Crystals of three elements: maximum atomic spin moment and volume per atom

Listed here are 15 crystals of three elements together with their maximum atomic spin moment and volume per atom. The calculations used PBE as implemented in VASP.

```
crystal           structure  max. spin moment of an atom (μB)  volume per atom (Å³)
VAl3O6                   R3                              1.82                   9.2
Cr6Fe11C5              C2/m                              1.51                   9.5
NbCr2C3               P-3m1                              1.59                   9.6
MgCu2O3                Pmmn                              0.08                  10.5
Ta3Co5C2             P4/mbm                              0.71                  11.5
TaCo6Mo               P-6m2                              0.39                  11.7
Zn4CuO5               I-4m2                              0.58                  12.3
Ta2Co3Ge           P6_3/mmc                              0.00                  13.2
Nb4Mn5Fe3              Amm2                              1.20                  13.2
CoRu3Si6              P-4c2                              0.00                  13.6
Co4Cu7Si              P-43m                              1.06                  13.8
YCr4As2                Pnnm                              0.00                  14.9
YMnGa3               P4/mmm                              2.94                  18.0
Sr5Cr2C6               R-3m                              3.00                  20.3
RbEuCl3    cubic perovskite                              6.67                  35.8
```

In this table, volume per atom and maximum atomic spin moment show no clear relation. RbEuCl3 and VAl3O6 mark the two ends of the range in volume per atom, with 35.8 Å³ and 9.2 Å³.